## Crystals of four elements and their calculated band gap, mean nearest-neighbour distance and density

For 12 crystals of four elements, the band gap, mean nearest-neighbour distance and density given below were obtained from r2SCAN calculations performed with the unnamed code.

```
crystal             band gap (eV)  mean nearest-neighbour distance (Å)  density (g/cm³)
NaLi3H8N4 (C2)               3.17                                1.303            1.256
MgZn3Se2S2 (C2)              2.53                                2.384            4.194
BeCdSi2As4 (I-4)             1.44                                2.358            4.635
Y2AlGaN4 (P3m1)              1.61                                2.001            4.721
KLaTiO4 (P4/nmm)             2.90                                2.119            4.847
AlGa3In2As6 (Cm)             0.64                                2.484            5.146
BaCaMn2O6 (P4/mmm)           0.00                                2.063            5.698
CdCu2GeTe4 (I-42m)           0.15                                2.614            5.958
Ti2TaWSi4 (Pmm2)             0.00                                2.612            7.905
ZrTi2WN2 (Amm2)              0.00                                2.071            8.451
V2CrWN2 (P4mm)               0.00                                2.018            9.800
ZrZn2AuPd4 (R-3m)            0.00                                2.693           11.117
```

Among the crystals considered, ZrZn2AuPd4 has the highest density (11.117 g/cm³) and NaLi3H8N4 the lowest (1.256 g/cm³). For most of the crystals, a larger band gap goes together with a lower density.

An exception is KLaTiO4: its band gap (2.90 eV) is larger than that of BeCdSi2As4 (1.44 eV), yet its density (4.847 g/cm³) is higher than that of BeCdSi2As4 (4.635 g/cm³). For the 3 crystals that contain tungsten, the mean density amounts to 8.719 g/cm³. The remaining crystals average 5.286 g/cm³.

The present calculations give no indication of whether every crystal considered can be synthesised. Some exist only as hypothetical structures.